The table lists the band gap and minimum optical phonon frequency of 14 crystals of space group Pnma. All values were calculated with PBEsol in VASP 6.6.1.

| crystal | band gap (eV) | min. optical phonon at Γ (cm⁻¹) |
|---|---|---|
| Rb2S | 2.04 | 31 |
| BaI2 | 3.16 | 25 |
| SrHfO3 | 4.18 | 86 |
| Mg2SiO4 | 4.71 | 99 |
| MgCuP | 0.00 | 74 |
| Pd2Si | 0.00 | 59 |
| Ag2HIO | 1.16 | -36 |
| HfO2 | 3.25 | 85 |
| NbPdSi | 0.00 | 108 |
| ZrPtSi | 0.00 | 80 |
| PdB | 0.00 | -138 |
| TiB | 0.00 | 255 |
| LiO | 1.95 | 89 |
| FeB2 | 0.44 | 252 |

No clear tendency connects the minimum optical phonon frequency with the band gap in these crystals. Mean band gap of the 5 crystals that contain oxygen: 3.05 eV. Mean band gap of the others: 0.63 eV. The table lists imaginary phonon frequencies as negative numbers. So a negative value shows that the structure is not stable in this form.